Computed maximum atomic spin moment and mean nearest-neighbour distance for crystals that contain osmium

This table holds calculated maximum atomic spin moment and mean nearest-neighbour distance for 15 crystals that contain osmium, obtained with r2SCAN in VASP.

| crystal | structure | max. spin moment of an atom (μB) | mean nearest-neighbour distance (Å) |
|---|---|---|---|
| AlGaOs4O8 | F-43m | 0.5 | 1.913 |
| Sc2Os2O7 | Fd-3m | 1.7 | 2.043 |
| In2Os2O7 | Fd-3m | 1.6 | 2.048 |
| Sr2OsGeO6 | Fm-3m | 1.4 | 2.069 |
| Ca2OsO4 | Cmce | 1.5 | 2.080 |
| Li3PdOs3O8 | R-3m | 1.1 | 2.091 |
| Ca2GaOsO6 | Fm-3m | 2.1 | 2.093 |
| Sr2GaOsO6 | Fm-3m | 2.1 | 2.125 |
| Ba2AlOsO6 | Fm-3m | 2.0 | 2.132 |
| Ba2ZnOsO6 | Fm-3m | 1.4 | 2.143 |
| Ba2GaOsO6 | Fm-3m | 2.0 | 2.163 |
| Ba2InOsO6 | Fm-3m | 2.1 | 2.183 |
| Al4FeOs | Pmc2_1 | 1.5 | 2.528 |
| Al8FeRuOs2 | Pm | 1.6 | 2.547 |
| Al2Os | Immm | 0.3 | 2.572 |

Of all entries, the mean nearest-neighbour distance was largest for Al2Os (2.572 Å) and smallest for AlGaOs4O8 (1.913 Å). The mean nearest-neighbour distance and the maximum atomic spin moment did not appear to be related in any clear way here. Some of these crystals exist only on paper, and the calculations did not show whether all of them can be made.